We consider here 15 films that contain oxygen, whose ionisation energy, minimum direct gap and electron affinity were computed with LDA in CP2K and are listed in the table that follows. All structures had been relaxed beforehand at the PBEsol level.

```json
[
  {"crystal": "NaSc2AgO4(010)", "crystal structure": "C2/m", "film": "6.4 Å", "ionisation energy (eV)": 5.118, "minimum direct gap (eV)": 2.71, "electron affinity (eV)": 2.4},
  {"crystal": "MgZnO2(11-20)", "crystal structure": "P3m1", "film": "4.9 Å", "ionisation energy (eV)": 5.965, "minimum direct gap (eV)": 2.12, "electron affinity (eV)": 3.8},
  {"crystal": "ScInO3(100)", "crystal structure": "C2/m", "film": "23.0 Å", "ionisation energy (eV)": 6.523, "minimum direct gap (eV)": 2.11, "electron affinity (eV)": 4.5},
  {"crystal": "TiGeO4(100)", "crystal structure": "Cmmm", "film": "9.6 Å", "ionisation energy (eV)": 7.781, "minimum direct gap (eV)": 0.93, "electron affinity (eV)": 6.9},
  {"crystal": "V2O5(010)", "crystal structure": "Pmmn", "film": "11.5 Å", "ionisation energy (eV)": 6.872, "minimum direct gap (eV)": 1.54, "electron affinity (eV)": 5.8},
  {"crystal": "SnO2(100)", "crystal structure": "rutile", "film": "4.8 Å", "ionisation energy (eV)": 8.419, "minimum direct gap (eV)": 1.83, "electron affinity (eV)": 6.8},
  {"crystal": "MgGeO3(100)", "crystal structure": "C2/m", "film": "10.7 Å", "ionisation energy (eV)": 6.654, "minimum direct gap (eV)": 1.75, "electron affinity (eV)": 4.9},
  {"crystal": "Y2O3(0001)", "crystal structure": "R-3c", "film": "7.5 Å", "ionisation energy (eV)": 4.568, "minimum direct gap (eV)": 3.16, "electron affinity (eV)": 1.7},
  {"crystal": "MgO(10-10)", "crystal structure": "P6_3/mmc", "film": "9.1 Å", "ionisation energy (eV)": 5.591, "minimum direct gap (eV)": 3.05, "electron affinity (eV)": 2.5},
  {"crystal": "YAlO3(11-20)", "crystal structure": "R-3c", "film": "5.3 Å", "ionisation energy (eV)": 6.700, "minimum direct gap (eV)": 3.97, "electron affinity (eV)": 2.7},
  {"crystal": "ZrGe2O6(10-11)", "crystal structure": "–", "film": "12 Å, O at the surface", "ionisation energy (eV)": 7.371, "minimum direct gap (eV)": 3.06, "electron affinity (eV)": 4.4},
  {"crystal": "PbSO3(001)", "crystal structure": "Pnma", "film": "6.8 Å", "ionisation energy (eV)": 6.334, "minimum direct gap (eV)": 3.27, "electron affinity (eV)": 3.1},
  {"crystal": "Y2ScAlO6(11-20)", "crystal structure": "R-3", "film": "5.5 Å", "ionisation energy (eV)": 6.421, "minimum direct gap (eV)": 3.68, "electron affinity (eV)": 2.8},
  {"crystal": "AlInO3(10-10)", "crystal structure": "P6_3/mmc", "film": "11.3 Å", "ionisation energy (eV)": 5.925, "minimum direct gap (eV)": 1.32, "electron affinity (eV)": 4.7},
  {"crystal": "PbGeO3(001)", "crystal structure": "C2/m", "film": "6.7 Å", "ionisation energy (eV)": 6.087, "minimum direct gap (eV)": 1.91, "electron affinity (eV)": 4.3}
]
```

At 3.97 eV, the minimum direct gap of YAlO3(11-20) is the largest in the table, whereas that of TiGeO4(100), at 0.93 eV, is the smallest. Taken as a whole, the table shows the electron affinity decreasing as the minimum direct gap increases, albeit not in every case. The tendency does not hold for PbSO3(001) and NaSc2AgO4(010). Although the minimum direct gap of PbSO3(001) is larger (3.27 eV as against 2.71 eV), its electron affinity of 3.1 eV is larger than the 2.4 eV of NaSc2AgO4(010). The tendency is also broken by SnO2(100) and AlInO3(10-10). Of the two, SnO2(100) has the larger minimum direct gap, 1.83 eV as against 1.32 eV, while its electron affinity (6.8 eV) is nonetheless larger than that of AlInO3(10-10) (4.7 eV). For the other crystals the mean minimum direct gap is 2.13 eV, while for the 3 that contain yttrium it is 3.60 eV.